Crystals of space group Pmn2_1 that contain selenium: formation energy, density and lattice parameter a

The table below lists the formation energy, density and lattice parameter a of 14 crystals of space group Pmn2_1 that contain selenium, calculated with PBE+D3(BJ) in GPAW. These calculations do not show whether each crystal here can be made, and a few of them exist only on paper.

| crystal | formation energy (eV/atom) | density (g/cm³) | a (Å) |
|---|---|---|---|
| WSeC | 0.4588 | 10.1 | 3.1661 |
| NbBiSe4 | −0.4844 | 6.7 | 3.7113 |
| NaSbTeSe | −0.5465 | 5.2 | 4.2367 |
| WMoSe3S | −0.7036 | 7.9 | 3.2445 |
| WMoSe4 | −0.5129 | 8.2 | 3.2767 |
| AlAuSe2 | −0.3501 | 6.8 | 3.9273 |
| W2SeS3 | −0.8609 | 8.3 | 3.1837 |
| ScNbTe2Se2 | −0.8551 | 6.1 | 3.6106 |
| VInSe4 | −0.4159 | 6.1 | 3.4655 |
| WMoTeSe3 | −0.5060 | 8.6 | 3.3276 |
| MoTeSe | −0.3990 | 7.6 | 3.3670 |
| NbBiTe3Se | −0.2461 | 7.3 | 3.7276 |
| WMoTe2Se2 | −0.3389 | 8.4 | 3.3466 |
| WSe2 | −0.4570 | 9.3 | 3.2856 |

- Of the crystals in the table, WSeC has the highest density, 10.1 g/cm³, and NaSbTeSe the lowest, 5.2 g/cm³.
- The table suggests that the density generally runs against the lattice parameter a: crystals whose lattice parameter a is larger mostly have a density that is lower.
- WMoTeSe3 is one case that doesn't fit. Its lattice parameter a of 3.3276 Å is larger than the 3.2445 Å of WMoSe3S. Its density of 8.6 g/cm³ is higher than the 7.9 g/cm³ of WMoSe3S.
- We see the same kind of departure in NbBiTe3Se and VInSe4. Of the two, NbBiTe3Se has the larger lattice parameter a, with 3.7276 Å against 3.4655 Å for VInSe4, and yet the density of NbBiTe3Se, 7.3 g/cm³, is higher than that of VInSe4, 6.1 g/cm³.
- Averaging over the 7 crystals that contain tungsten, we obtain a density of 8.7 g/cm³, whereas the rest of the table gives 6.5 g/cm³.